# Sheets that contain tellurium and their calculated mean nearest-neighbour distance and minimum direct gap

The following table summarises the mean nearest-neighbour distance and minimum direct gap of 10 sheets that contain tellurium, each calculated with RPBE as implemented in VASP 6.6.1.

```
crystal	mean nearest-neighbour distance (Å)	minimum direct gap (eV)
BiSb3Te6	3.060	1.015
GeSnTe2	2.851	1.022
WTe2	2.755	0.992
MoTe2	2.750	1.021
TiTeSe	2.674	0.691
MoTeSe	2.659	1.204
WTeSe	2.634	1.279
MoTeS	2.544	1.341
W2TeS3	2.475	1.521
Mo2TeS3	2.472	1.405
```

Among the crystals in the table, W2TeS3 has the largest minimum direct gap (1.521 eV) and TiTeSe has the smallest minimum direct gap (0.691 eV). In most cases, a larger mean nearest-neighbour distance goes together with a smaller minimum direct gap.

A comparison of GeSnTe2 with TiTeSe runs against this tendency: GeSnTe2 has a larger mean nearest-neighbour distance (2.851 Å against 2.674 Å), and yet its minimum direct gap, 1.022 eV, is larger than the 0.691 eV of TiTeSe. The mean nearest-neighbour distance hardly distinguishes TiTeSe (2.674 Å) from MoTeSe (2.659 Å), but the minimum direct gap does: 0.691 eV against 1.204 eV.